**Calculation of distance to the site's neighbours and maximum atomic spin moment for point defects in crystals that contain fluorine**

Listed below are the distance to the site's neighbours and maximum atomic spin moment of 6 point defects in crystals that contain fluorine. All values were calculated at the r2SCAN level, with VASP used throughout.

```
crystal,crystal structure,defect,mean distance to neighbours (Å),max. spin moment of an atom (μB)
LiRhF6,R-3,"Fe-doped, cell of 32 atoms",1.763,2.482
MgF2,P3_121,5.56% O,1.954,0.748
KMgF3,cubic perovskite,25% Cu,2.017,0.795
MnF2,P4_2/mnm,"Cr-doped, cell of 24 atoms",2.124,4.606
CaF2,fluorite,"O-doped, cell of 24 atoms",2.382,0.717
LiMnF3,R-3,"Pb-doped, cell of 40 atoms",2.554,4.597
```

From the values obtained, no clear connection between the distance to the site's neighbours and the maximum atomic spin moment is found. Among the crystals listed, the distance to the site's neighbours is largest for Pb-doped LiMnF3, at 2.554 Å, and smallest for Fe-doped LiRhF6, at 1.763 Å.